The table holds 7 carbon-doped crystals. It lists their substitution energy, gap between filled and empty levels and change in volume per atom. The unnamed code was used to compute these with r2SCAN.

```
crystal    crystal structure                     defect  substitution energy (eV)  gap between filled and empty levels (eV)  change in volume (%)
AlGa5P3N3               P3m1  C-doped, cell of 48 atoms                      1.25                                      0.00                  -0.3
Si                      Ia-3  C-doped, cell of 64 atoms                      1.52                                      0.00                  -1.9
GaAlP2                Pmc2_1  C-doped, cell of 32 atoms                      2.72                                      0.00                  -3.2
Ga4PN3                 P-43m  C-doped, cell of 32 atoms                      2.73                                      0.00                   0.5
Li4HN                 I4_1/a  C-doped, cell of 24 atoms                      3.76                                      0.48                   3.5
ScN                 P6_3/mmc  C-doped, cell of 32 atoms                      4.43                                      0.00                   0.8
ZnAlNO                Pca2_1  C-doped, cell of 32 atoms                      4.62                                      0.90                   1.1
```

- C-doped ZnAlNO has the highest substitution energy in the table, at 4.62 eV. C-doped AlGa5P3N3 has the lowest, at 1.25 eV.
- The substitution energy mostly grows with the change in volume per atom. A few crystals may break this pattern.
- Compare C-doped AlGa5P3N3 with C-doped GaAlP2. The change in volume per atom is larger for C-doped AlGa5P3N3, at -0.3 % against -3.2 %. The substitution energy of C-doped AlGa5P3N3, 1.25 eV, is nevertheless lower than that of C-doped GaAlP2, 2.72 eV.
- 3 crystals contain gallium. Their mean substitution energy is 2.23 eV. The mean for the others is 3.58 eV.

Defects are taken as neutral. The reference for exchanged atoms is the pure elements.